Minimum direct gaps for a set of crystals of space group R3m that contain phosphorus

Given: the minimum direct gaps of 6 crystals of space group R3m that contain phosphorus, as calculated with HSE06 in VASP. The geometries come from an earlier relaxation with another method, PBE+D3(BJ). The mean atomic mass is not a calculated result. It follows from the formula.

\begin{tabular}{lrr}
\hline
crystal & minimum direct gap (eV) & mean atomic mass (u) \\
\hline
SiPbP2 & 1.7 & 74.31 \\
Zn2PBr & 0.8 & 60.41 \\
AlInPCl & 1.8 & 52.06 \\
LiInPCl & 2.3 & 47.05 \\
Be2PI & 3.3 & 43.97 \\
Ga3P3H2 & 2.3 & 38.01 \\
\hline
\end{tabular}

As a tendency, the mean atomic mass is lower where the minimum direct gap is larger. SiPbP2 and Zn2PBr go against it. Although the minimum direct gap of SiPbP2 (1.7 eV) is larger than that of Zn2PBr (0.8 eV), its mean atomic mass (74.31 u) is higher than the 60.41 u of Zn2PBr. The minimum direct gap ranges from 0.8 eV for Zn2PBr to 3.3 eV for Be2PI.